We calculated the volume per atom, band gap and elastic constant C13 of 8 crystals of two elements with PBE+D3, running the calculations in VASP 6.6.1. The table gathers the results.

```
crystal          volume per atom (Å³)  band gap (eV)  C13 (GPa)
CdTe (wurtzite)                34.889            0.7       26.9
InSe (P6_3/mmc)                30.118            0.3       12.8
CdSe (wurtzite)                28.633            0.6       36.5
ZnTe (wurtzite)                28.476            1.3       26.1
ZnS (wurtzite)                 19.513            2.2       46.3
Mg3P2 (P-3m1)                  18.984            1.2       31.5
SiC (wurtzite)                 10.398            2.3       51.6
SiC (P6_3mc)                   10.395            2.2       52.7
```

Of all the crystals listed, SiC (P6_3mc) has the highest elastic constant C13 and InSe the lowest elastic constant C13, with 52.7 GPa and 12.8 GPa. In this table, elastic constant C13 and volume per atom tend to pull against each other, with a higher elastic constant C13 in most cases pairing with a smaller volume per atom. Not every pair follows this rule. CdTe has a higher elastic constant C13 than InSe (26.9 GPa against 12.8 GPa), yet its volume per atom is larger: 34.889 Å³ against 30.118 Å³.